# The electron affinity, minimum direct gap and ionisation energy of films with (010) faces

The following table gives the electron affinity, minimum direct gap and ionisation energy of 8 films with (010) faces. Every value in it was calculated with HSE06 in VASP 6.6.1. For the structures I relied on a prior relaxation with r2SCAN, a separate method from the one behind these numbers.

```
crystal          crystal structure             film  electron affinity (eV)  minimum direct gap (eV)  ionisation energy (eV)
ThTi2O6(010)                  C2/m            7.6 Å                     2.7                     4.77                   7.418
Mg5ZnO6(010)                  Cmmm            6.3 Å                     1.7                     4.76                   5.473
Ga3In2As5(010)                  Cm            8.2 Å                     3.6                     1.78                   5.359
Si5Sn(010)                    Imm2  5.9 Å, H-capped                     2.9                     1.77                   4.701
GaIn2Sb3(010)                 Imm2           13.5 Å                     3.9                     0.98                   4.800
Cu2SiSe3(010)                   Cc            5.8 Å                     5.4                     0.95                   5.886
Al2GaInSb4(010)                 Cm            6.6 Å                     4.5                     0.88                   5.174
YCN(010)                      C2/m            3.7 Å                     3.9                     0.86                   4.574
```

I find the largest minimum direct gap for ThTi2O6(010), at 4.77 eV, and the smallest for YCN(010), at 0.86 eV. On the whole, crystals with a larger minimum direct gap have a smaller electron affinity, though the rule is not strict. Compare Cu2SiSe3(010) and YCN(010). The minimum direct gap is 0.95 eV for Cu2SiSe3(010) and 0.86 eV for YCN(010), the electron affinity 5.4 eV and 3.9 eV. Here the crystal with the larger minimum direct gap has the larger electron affinity, contrary to the trend.